## Crystals that contain gallium: volume per atom and maximum zone-centre phonon frequency without LO shift

This section collects volume per atom and maximum zone-centre phonon frequency without LO shift for 16 crystals that contain gallium. The values are results of MACE-MPA-0 calculations carried out with MACE.

```json
[
  {"crystal": "Ga2Ge2O7", "structure": "Fd-3m", "volume per atom (Å³)": 9.927, "max. phonon at Γ, no LO shift (cm⁻¹)": 814},
  {"crystal": "Zn2GaCuTe4", "structure": "I-42m", "volume per atom (Å³)": 29.161, "max. phonon at Γ, no LO shift (cm⁻¹)": 185},
  {"crystal": "Ga3In2N5", "structure": "R3m", "volume per atom (Å³)": 13.393, "max. phonon at Γ, no LO shift (cm⁻¹)": 677},
  {"crystal": "ScGaO3", "structure": "R-3c", "volume per atom (Å³)": 12.000, "max. phonon at Γ, no LO shift (cm⁻¹)": 627},
  {"crystal": "Ga2InAs3", "structure": "Imm2", "volume per atom (Å³)": 25.674, "max. phonon at Γ, no LO shift (cm⁻¹)": 243},
  {"crystal": "Ga3AlAs4", "structure": "P3m1", "volume per atom (Å³)": 23.656, "max. phonon at Γ, no LO shift (cm⁻¹)": 332},
  {"crystal": "GaAgSeO", "structure": "R3m", "volume per atom (Å³)": 15.846, "max. phonon at Γ, no LO shift (cm⁻¹)": 325},
  {"crystal": "GaPd4Ge", "structure": "P-6m2", "volume per atom (Å³)": 15.242, "max. phonon at Γ, no LO shift (cm⁻¹)": 210},
  {"crystal": "GaCuSn2O6", "structure": "R3", "volume per atom (Å³)": 11.757, "max. phonon at Γ, no LO shift (cm⁻¹)": 568},
  {"crystal": "GdGa3O6", "structure": "C2/m", "volume per atom (Å³)": 12.854, "max. phonon at Γ, no LO shift (cm⁻¹)": 718},
  {"crystal": "GaInAs2", "structure": "P-4m2", "volume per atom (Å³)": 26.681, "max. phonon at Γ, no LO shift (cm⁻¹)": 229},
  {"crystal": "AlGaFe4B4", "structure": "Cmmm", "volume per atom (Å³)": 8.817, "max. phonon at Γ, no LO shift (cm⁻¹)": 879},
  {"crystal": "Al3GaSbAs3", "structure": "Pmm2", "volume per atom (Å³)": 24.910, "max. phonon at Γ, no LO shift (cm⁻¹)": 330},
  {"crystal": "Al2GaInO6", "structure": "R3", "volume per atom (Å³)": 9.973, "max. phonon at Γ, no LO shift (cm⁻¹)": 670},
  {"crystal": "GaInB2N4", "structure": "P2/m", "volume per atom (Å³)": 11.686, "max. phonon at Γ, no LO shift (cm⁻¹)": 1711},
  {"crystal": "Y3AlGaN5", "structure": "Cm", "volume per atom (Å³)": 12.894, "max. phonon at Γ, no LO shift (cm⁻¹)": 578}
]
```

- At the upper end of the volume per atom column stands Zn2GaCuTe4 with 29.161 Å³. At the lower end stands AlGaFe4B4 with 8.817 Å³.
- The volume per atom and the maximum zone-centre phonon frequency without LO shift tend to move in opposite directions: a larger volume per atom usually comes with a lower maximum zone-centre phonon frequency without LO shift.
- An exception is found in Ga3In2N5 and GaCuSn2O6. The volume per atom is 13.393 Å³ for Ga3In2N5 and 11.757 Å³ for GaCuSn2O6, so Ga3In2N5 has the larger volume per atom, while its maximum zone-centre phonon frequency without LO shift, 677 cm⁻¹, is higher than that of GaCuSn2O6, 568 cm⁻¹.
- The same kind of deviation is seen between Al3GaSbAs3 and GaPd4Ge. The volume per atom of Al3GaSbAs3 is larger than that of GaPd4Ge (24.910 Å³ and 15.242 Å³), and yet the maximum zone-centre phonon frequency without LO shift of Al3GaSbAs3 is higher, at 330 cm⁻¹ against 210 cm⁻¹.